# Crystals that contain gallium: shear modulus, maximum zone-centre phonon frequency without LO shift and volume per atom

For 14 crystals that contain gallium we calculated the shear modulus, maximum zone-centre phonon frequency without LO shift and volume per atom with PBEsol, using VASP 6.6.1, and the results are collected in the following table.

| crystal | shear modulus (GPa) | max. phonon at Γ, no LO shift (cm⁻¹) | volume per atom (Å³) |
|---|---|---|---|
| Ga4SeS3 (Pm) | 12 | 377 | 22.8 |
| Ga2TeS (R-3m) | 21 | 164 | 20.8 |
| AlGaIn2Sb4 (P-42m) | 24 | 298 | 31.7 |
| Al2GaInSb4 (R3m) | 26 | 319 | 30.4 |
| TaGaCu2 (Heusler) | 28 | 190 | 13.7 |
| Ga2InSbAs2 (Imm2) | 32 | 255 | 26.3 |
| CaGaSnH (P3m1) | 33 | 1258 | 19.6 |
| Al2Ga3Sb3As2 (Cm) | 34 | 338 | 26.3 |
| GaInBAs3 (Imm2) | 40 | 550 | 21.0 |
| CaGaSiH (P3m1) | 45 | 1153 | 16.5 |
| NbGaPb2O6 (Amm2) | 46 | 703 | 12.7 |
| GaBiTeO6 (P312) | 65 | 680 | 12.9 |
| GaAl3N4 (P-43m) | 116 | 703 | 10.7 |
| GaN (rock salt) | 154 | 242 | 9.4 |

The highest shear modulus belongs to GaN (154 GPa). The lowest shear modulus belongs to Ga4SeS3 (12 GPa). Crystals with a larger volume per atom mostly have a lower shear modulus. The tendency does not hold everywhere. Compare GaInBAs3 and TaGaCu2: the volume per atom is 21.0 Å³ for GaInBAs3 and 13.7 Å³ for TaGaCu2, while the shear modulus is 40 GPa for GaInBAs3 and 28 GPa for TaGaCu2, so the shear modulus of GaInBAs3 is higher.